This entry collects 6 films with (11-20) faces. For each one I list the mean nearest-neighbour distance and surface energy, calculated in UPET at the PET-OMAD-S level.

```
crystal        crystal structure   film  mean nearest-neighbour distance (Å)  surface energy (J/m²)
ZnSiN2(11-20)                R3m  7.6 Å                                1.760                    1.2
TiSiC2(11-20)               P3m1  9.7 Å                                1.886                    1.9
Al2PN(11-20)                 R3m  6.9 Å                                1.973                    0.6
TiS(11-20)               WC type  8.1 Å                                2.401                    1.8
Re(11-20)                    hcp  8.3 Å                                2.570                    3.5
CdTe(11-20)             wurtzite  4.6 Å                                2.746                    0.2
```

Sorting by the surface energy does not bring the mean nearest-neighbour distance into any recognisable order. The mean nearest-neighbour distance of CdTe(11-20), 2.746 Å, is the largest mean nearest-neighbour distance here, while that of ZnSiN2(11-20), 1.760 Å, is the smallest mean nearest-neighbour distance.